Calculated band gaps for 8 crystals of space group I4/mmm are given in the table. The calculations used r2SCANh as implemented in VASP 6.6.1. The crystal structures had been relaxed with PBEsol before these calculations. The mean atomic mass is not a result of the calculations. It follows directly from the formula.

| crystal | mean atomic mass (u) | band gap (eV) |
|---|---|---|
| Ba2SrCaZr4O12 | 48 | 4.6 |
| Sr2ZrO4 | 47 | 4.6 |
| Sr2SnO4 | 51 | 4.4 |
| Ba4ZrTiSn2O12 | 56 | 3.7 |
| Sr2TiO4 | 41 | 3.2 |
| Ba4Zr2SnPbO12 | 62 | 2.6 |
| Sr2TiI2N2 | 72 | 1.0 |
| Sr2TiBr2N2 | 59 | 0.9 |

For the 4 crystals that contain titanium, the band gap averages 2.2 eV. The remaining crystals average 4.0 eV. There is a general tendency for the band gap to be smaller in crystals whose mean atomic mass is higher, with some departures. One departure from the trend: Ba2SrCaZr4O12 has a higher mean atomic mass than Sr2TiO4 (48 u versus 41 u), while its band gap is larger (4.6 eV versus 3.2 eV).